# Crystals of three elements: effective electron mass, effective hole mass and minimum direct gap

For this exercise I calculated the effective electron mass, effective hole mass and minimum direct gap of 10 crystals of three elements with LDA, running PySCF 2.15.1, and collected the results in the table below. Before these calculations, I relaxed the crystal structures with a different method, PBEsol. The mean atomic mass in the table is not a result of the calculations. It follows from the formula alone.

| crystal | structure | electron mass (mₑ) | hole mass (mₑ) | mean atomic mass (u) | minimum direct gap (eV) |
|---|---|---|---|---|---|
| TlPbI3 | cubic perovskite | 0.1 | 0.09 | 158.46 | 1.0 |
| AlIn4P5 | R3m | 0.1 | 0.15 | 64.11 | 0.7 |
| K3IO | Pm-3m | 0.3 | 1.10 | 52.04 | 1.0 |
| TiNiSi | half-Heusler | 0.9 | 1.15 | 44.88 | 1.2 |
| B2SbP | P-4m2 | 0.3 | 0.25 | 43.59 | 0.7 |
| K3BrO | Pm-3m | 0.3 | 1.05 | 42.64 | 0.7 |
| Al2AsP | R3m | 0.3 | 0.27 | 39.96 | 2.1 |
| ZrGeO4 | Cmmm | 0.4 | 1.69 | 37.98 | 1.2 |
| HfSi5N8 | F-43m | 0.5 | 1.27 | 30.78 | 3.4 |
| TiSiO4 | Cmmm | 0.8 | 1.83 | 23.32 | 0.9 |

As a rule, where the effective hole mass is larger, the effective electron mass is larger too. Compare ZrGeO4 with TiNiSi: with effective hole mass values of 1.69 mₑ and 1.15 mₑ, the effective hole mass of ZrGeO4 is larger. Its effective electron mass, however, is smaller, at 0.4 mₑ against 0.9 mₑ. The effective hole mass ranges from 0.09 mₑ for TlPbI3 up to 1.83 mₑ for TiSiO4. Among the 3 crystals that contain phosphorus, the effective hole mass averages 0.22 mₑ. The remaining crystals average 1.17 mₑ.